Surface energy and mean nearest-neighbour distance of films with (100) faces that contain aluminium

All entries are calculated values: the surface energy and mean nearest-neighbour distance of 11 films with (100) faces that contain aluminium, computed with PET-OMat-S using UPET.

```
crystal,crystal structure,film,surface energy (J/m²),mean nearest-neighbour distance (Å)
Al4InSb5(100),Imm2,8.9 Å,0.5,2.704
Al2O3(100),C2/m,11.5 Å,0.6,1.799
Al2InAs2P(100),Imm2,8.2 Å,0.6,2.447
BaAl4(100),I4/mmm,4.5 Å,0.7,2.827
AlCu(100),C2/m,8.6 Å,0.8,2.581
AlGa2P2N(100),Imm2,5.4 Å,0.9,2.130
MnAlGe(100),P4/nmm,3.8 Å,1.3,2.535
Sc4AlN5(100),I4/m,3.5 Å,1.6,2.056
TiNb2Al9(100),C2/m,6.8 Å,1.6,2.673
VAl3(100),I4/mmm,9.4 Å,1.8,2.657
Hf2AlNi2(100),P4/mbm,7.0 Å,2.0,2.569
```

No crystal in the table exceeds the surface energy of Hf2AlNi2(100) (2.0 J/m²), and none falls below that of Al4InSb5(100) (0.5 J/m²). Mean nearest-neighbour distance and surface energy do not appear to be related in any clear way here.